### Density of states near the Fermi level and distance to the site's neighbours calculated for cadmium-doped crystals that contain tin

Calculated values of the density of states near the Fermi level and distance to the site's neighbours are reported for 10 cadmium-doped crystals that contain tin. All calculations were performed with VASP at the PBEsol level.

| crystal | crystal structure | defect | DOS within 0.4 eV of the Fermi level (states/eV per atom) | mean distance to neighbours (Å) |
|---|---|---|---|---|
| Ti3Sn | P6_3/mmc | Cd-doped, cell of 24 atoms | 1.20 | 2.9128 |
| Ti2Ga2GeSn | P4mm | Cd-doped, cell of 24 atoms | 0.63 | 2.8167 |
| IrSn2 | fluorite | Cd-doped, cell of 24 atoms | 0.46 | 2.8174 |
| ZrAg5Sn2 | Pmm2 | Cd-doped, cell of 32 atoms | 0.43 | 2.9477 |
| Cu2AgSn | P-6m2 | Cd-doped, cell of 32 atoms | 0.39 | 2.6851 |
| In2Ag3Sn | P4/mmm | Cd-doped, cell of 24 atoms | 0.34 | 3.0083 |
| SnP | rock salt | Cd-doped, cell of 32 atoms | 0.31 | 2.7570 |
| Li3Ag3Sn2 | Pmmm | Cd-doped, cell of 32 atoms | 0.30 | 2.9644 |
| NaSn5 | P-42_1m | Cd-doped, cell of 24 atoms | 0.29 | 3.5473 |
| Cu3Sn | P6_3/mmc | Cd-doped, cell of 24 atoms | 0.29 | 2.7186 |

Within this table, the distance to the site's neighbours shows no systematic dependence on the density of states near the Fermi level.